Comparison of minimum direct gaps across crystals of space group C2/c

The table below lists the minimum direct gaps of 13 crystals of space group C2/c, as calculated with PBEsol in FLEUR MaX-R8.1. Prior to these calculations, each crystal structure was relaxed with PBE. Unlike the other columns, the mean atomic mass is obtained from the formula alone and was not calculated.

```
crystal   mean atomic mass (u)  minimum direct gap (eV)
Li2HfO3                   40.1                     4.38
LiTaO3                    47.2                     4.18
Li2ZrO3                   25.5                     3.85
Ca3Al2N4                  25.6                     2.48
CsBiO2                    93.5                     2.34
RbBiO2                    81.6                     2.11
AgBiO2                    87.2                     1.55
ScGaInN3                  45.3                     1.54
Cu2GeO2                   46.3                     1.45
NaBiO2                    66.0                     1.16
YScGaN3                   40.9                     0.95
Cu2PbO2                   73.3                     0.81
Ca3In2N4                  45.1                     0.79
```

At one end of the range lies Li2HfO3, whose minimum direct gap of 4.38 eV is the largest in the table. At the other end lies Ca3In2N4, with 0.79 eV. When the mean atomic mass is compared with the minimum direct gap, no consistent pattern is found for these crystals. The table may be divided into the 3 crystals that contain lithium and the others. The mean minimum direct gap is 4.14 eV in the first group and 1.52 eV in the second.